Calculated density, volume per atom and band gap of crystals of three elements

For 6 crystals of three elements, the density, volume per atom and band gap were calculated with PBEsol using CP2K. The results are collected in the following table. The column for mean atomic mass is computed from the formula of each crystal and is independent of the method used.

```
crystal	structure	mean atomic mass (u)	density (g/cm³)	volume per atom (Å³)	band gap (eV)
Pt4Si3Ge	Pm	117.2	12.7	15.3	0.0
LaInPd2	P6_3/mmc	116.6	9.0	21.6	0.0
Os2Bi2O7	Fd-3m	82.8	10.8	12.8	0.0
HfSnS4	I-4m2	70.9	4.6	25.7	0.7
ZrTiO4	P2_1	33.8	5.5	10.2	2.7
TiGeO4	Pmn2_1	30.7	5.1	10.1	1.5
```

The 3 crystals that contain oxygen have a mean band gap of 1.4 eV, compared with 0.2 eV for the remaining ones. There is a general tendency for the mean atomic mass to be lower in crystals with a larger band gap. One departure from the trend concerns ZrTiO4 and TiGeO4. With a band gap of 2.7 eV, ZrTiO4 lies above TiGeO4 at 1.5 eV, but its mean atomic mass, 33.8 u, is higher than that of TiGeO4, 30.7 u. Calculations with PBEsol commonly underestimate band gaps relative to measurement.